For 20 crystals that contain silicon, the table gives the density and elastic constant C44. These are calculated values, obtained with PET-OMat-S in UPET.

```
crystal        structure  density (g/cm³)  C44 (GPa)
BeFeNiSi           F-43m            6.416     146.89
MoSi2             P6_222            6.221     132.93
SiSnC2               R3m            5.302     104.56
NaRu3Si2          P6/mmm            6.542      95.20
ZrCo6SiGe5          P6mm            8.167      78.13
Mn2AuSi           P4/mmm           10.341      70.88
Si7Ge              P-4m2            2.691      70.31
Hf5SiN8              I-4            9.283      61.35
Hf3Ta2Si        P6_3/mmc           12.724      61.29
FeCoSi4             R-3m            4.840      52.71
Ni3Ru2Si10        I4/mmm            5.178      52.69
Ti3CoSi8           Pm-3m            3.602      44.26
NbNiWSi6            I4mm            6.803      44.08
Ir3Ru2Si10        I4/mmm            7.547      35.41
SrSi2Sn2           P-3m1            4.670      31.85
PdRuSi2           P4/mmm            8.113      24.80
Y2MgSiS6           P-6m2            3.045      21.33
TaWSiC               R3m           12.326       8.32
Pt2SiO4           spinel            9.646       2.78
VMoSi       half-Heusler            5.712       2.02
```

If you sort the entries by elastic constant C44, the density does not follow any clear pattern. At 146.89 GPa, BeFeNiSi tops the table in elastic constant C44, while VMoSi sits at the bottom with 2.02 GPa. Calculations of this kind do not tell whether all of these crystals can be made, and some of them exist only on paper.